Defect formation energy, outward shift of the neighbours and maximum shift of a host atom of lanthanum vacancies

Here are 6 lanthanum vacancies, each with its defect formation energy, outward shift of the neighbours and maximum shift of a host atom. The numbers come from calculations with LDA, run in VASP 6.6.1.

```
crystal   crystal structure                        defect  defect formation energy (eV)  mean outward shift of neighbours (Å)  max. shift of a host atom (Å)
LaTaO4               Cmc2_1  La vacancy, cell of 23 atoms                          12.9                                 0.101                           0.98
LaYO3                P2_1/m  La vacancy, cell of 29 atoms                          12.9                                 0.235                           0.73
KLaTi2O6             P4/mmm  La vacancy, cell of 39 atoms                          13.4                                 0.106                           0.13
LaGa3Pd               I-4m2  La vacancy, cell of 24 atoms                           4.4                                -0.017                           0.12
LaSe              rock salt  La vacancy, cell of 31 atoms                           2.5                                -0.035                           0.04
LaB4C2               P4/mmm  La vacancy, cell of 27 atoms                           1.8                                 0.000                           0.03
```

At the top of the maximum shift of a host atom scale sits the La vacancy in LaTaO4, with 0.98 Å. At the bottom sits the La vacancy in LaB4C2, with 0.03 Å. There is a clear tendency here. The defect formation energy is usually higher when the maximum shift of a host atom is larger.

Compare the La vacancy in LaTaO4 with the La vacancy in KLaTi2O6. The maximum shift of a host atom is 0.98 Å for the La vacancy in LaTaO4 and 0.13 Å for the La vacancy in KLaTi2O6. The defect formation energy is 12.9 eV for the La vacancy in LaTaO4 and 13.4 eV for the La vacancy in KLaTi2O6. So the La vacancy in LaTaO4 has the larger maximum shift of a host atom but the lower defect formation energy. The 3 crystals that contain oxygen have a mean maximum shift of a host atom of 0.61 Å. The others average 0.06 Å. These are neutral defects. The energies take the pure elements as the source and sink of atoms.